Calculated volume per atom and density of crystals of two elements

We calculated the volume per atom and density for 10 crystals of two elements and collected the results in the table below. The method was SevenNet-l3i5, and the program was SevenNet 0.13.0. The mean atomic mass depended only on the formula, so it was not part of the calculated results.

```json
[
  {"crystal": "GeSn3", "structure": "P-4m2", "volume per atom (Å³)": 32.587, "mean atomic mass (u)": 107.19, "density (g/cm³)": 5.5},
  {"crystal": "GaAs", "structure": "wurtzite", "volume per atom (Å³)": 23.791, "mean atomic mass (u)": 72.32, "density (g/cm³)": 5.0},
  {"crystal": "HfCl2", "structure": "fluorite", "volume per atom (Å³)": 20.743, "mean atomic mass (u)": 83.13, "density (g/cm³)": 6.7},
  {"crystal": "LaIr2", "structure": "cubic Laves", "volume per atom (Å³)": 19.343, "mean atomic mass (u)": 174.45, "density (g/cm³)": 15.0},
  {"crystal": "Si3Sn", "structure": "Fm-3m", "volume per atom (Å³)": 18.251, "mean atomic mass (u)": 50.74, "density (g/cm³)": 4.6},
  {"crystal": "TiAl", "structure": "P4/mmm", "volume per atom (Å³)": 16.222, "mean atomic mass (u)": 37.42, "density (g/cm³)": 3.8},
  {"crystal": "Li3P", "structure": "Fm-3m", "volume per atom (Å³)": 13.090, "mean atomic mass (u)": 12.95, "density (g/cm³)": 1.6},
  {"crystal": "Ti2N", "structure": "rutile", "volume per atom (Å³)": 12.449, "mean atomic mass (u)": 36.58, "density (g/cm³)": 4.9},
  {"crystal": "Co6Ir", "structure": "Cmcm", "volume per atom (Å³)": 12.129, "mean atomic mass (u)": 77.97, "density (g/cm³)": 10.7},
  {"crystal": "Co3Ni", "structure": "Imm2", "volume per atom (Å³)": 10.712, "mean atomic mass (u)": 58.87, "density (g/cm³)": 9.1}
]
```

Of all the crystals, LaIr2 had the highest density (15.0 g/cm³), while Li3P had the lowest (1.6 g/cm³). As a rule, a higher mean atomic mass went along with a higher density in this table. The rule was a tendency, and it had exceptions. Not all crystals followed this. Compared with Co6Ir, GeSn3 had a higher mean atomic mass, 107.19 u against 77.97 u, and still a lower density, 5.5 g/cm³ against 10.7 g/cm³. Although the atoms of GeSn3 were heavier, it was the less dense of the two. The reason was that they took up more room: 32.587 Å³ per atom against 12.129 Å³ for Co6Ir. Density is the mean atomic mass divided by the volume per atom, so the larger volume more than made up for the extra mass.